Oxygen interstitials: maximum gap near the Fermi level and defect formation energy

Values of maximum gap near the Fermi level and defect formation energy are given for 15 oxygen interstitials. All were obtained from LDA calculations performed with VASP.

| crystal | crystal structure | defect | max. gap near the Fermi level (eV) | defect formation energy (eV) |
|---|---|---|---|---|
| MgZnO2 | R-3m | O interstitial, −1.6% biaxial strain in the (0001) plane, cell of 29 atoms | 2.740 | 1.888 |
| Al2In2As3P | R3m | O interstitial, cell of 33 atoms | 0.695 | -2.187 |
| Al3InN4 | Pm-3m | O interstitial, cell of 33 atoms | 2.242 | -0.696 |
| ZnBe5O6 | Cm | O interstitial, cell of 37 atoms | 4.619 | 1.803 |
| Ga3InGeO8 | Cm | O interstitial, cell of 27 atoms | 1.432 | 1.008 |
| TaAlSi2O8 | I-4m2 | O interstitial, cell of 25 atoms | 3.170 | 1.806 |
| TiO2 | Pbcn | O interstitial, cell of 25 atoms | 2.393 | 6.811 |
| BaTiO3 | Amm2 | O interstitial, +2.4% biaxial strain in the (001) plane, cell of 31 atoms | 1.902 | 1.499 |
| Ba2TaAlO6 | P4/mmm | O interstitial, cell of 31 atoms | 0.297 | 1.030 |
| YInCdO4 | R3m | O interstitial, cell of 29 atoms | 1.077 | 0.048 |
| SiO2 | P3_221 | O interstitial, cell of 28 atoms | 4.853 | 1.795 |
| GaP | R-3m | O interstitial, cell of 29 atoms | 0.954 | -2.016 |
| MgZn3O4 | P3m1 | O interstitial, cell of 33 atoms | 1.040 | 1.388 |
| La2I3Cl3 | Amm2 | O interstitial, cell of 25 atoms | 1.611 | -0.980 |
| CdSnO3 | R-3 | O interstitial, cell of 41 atoms | 0.892 | 1.462 |

The O interstitial in SiO2 has the largest maximum gap near the Fermi level in the table, 4.853 eV. The smallest value, 0.297 eV, belongs to the O interstitial in Ba2TaAlO6. Crystals with a higher defect formation energy generally have a larger maximum gap near the Fermi level as well. The O interstitial in CdSnO3 departs from this tendency: its defect formation energy is higher than that of the O interstitial in Al3InN4 (1.462 eV against -0.696 eV), yet its maximum gap near the Fermi level is smaller (0.892 eV against 2.242 eV). The pure elements serve as the reference for exchanged atoms in the defect energies, all defects being neutral.